## Computed maximum gap near the Fermi level, outward shift of the neighbours and maximum shift of a host atom for point defects in crystals that contain selenium

For 10 point defects in crystals that contain selenium, the table gives the maximum gap near the Fermi level, outward shift of the neighbours and maximum shift of a host atom as rev-vdW-DF2 calculations in VASP 6.6.1 yield them.

```
crystal     crystal structure                                             defect  max. gap near the Fermi level (eV)  mean outward shift of neighbours (Å)  max. shift of a host atom (Å)
WMoSe3S                  P3m1   W-on-Se antisite (site 2 of 3), cell of 24 atoms                                0.21                                 −0.09                           0.09
MoSe2                P6_3/mmc                       Se vacancy, cell of 23 atoms                                0.25                                 −0.05                           0.05
Hf2Se3S                  P3m1                 Se-on-S antisite, cell of 24 atoms                                0.27                                  0.03                           0.03
Bi3TeSe2                 P3m1  Se-on-Bi antisite (site 6 of 6), cell of 36 atoms                                0.28                                  0.05                           0.12
Ge2SnTe2Se               P3m1        Ge vacancy (next to 6 Te), cell of 23 atoms                                0.52                                 −0.04                           0.36
GeSb2Se4                    –  Sb vacancy (site 2 of 2), sheet, cell of 27 atoms                                0.53                                 −0.06                           0.25
GaInSe2                   R3m                       Ga vacancy, cell of 27 atoms                                0.59                                 −0.55                           1.21
W2TeSe2S                 P3m1  Te-on-Se antisite (site 1 of 2), cell of 24 atoms                                0.65                                  0.04                           0.05
MoTeSe                  P-6m2                Te-on-Se antisite, cell of 24 atoms                                0.67                                  0.05                           0.05
WMo3Te6Se2                 Pm  Se-on-Te antisite (site 1 of 6), cell of 24 atoms                                0.72                                 −0.05                           0.05
```

The outward shift of the neighbours varies from crystal to crystal without any evident link to the maximum gap near the Fermi level. Averaged over the 5 crystals that contain tellurium, the maximum gap near the Fermi level comes to 0.57 eV, compared with 0.37 eV for the rest. The W-on-Se antisite in WMoSe3S has the smallest maximum gap near the Fermi level of the set and the Se-on-Te antisite in WMo3Te6Se2 the largest, with 0.21 eV and 0.72 eV.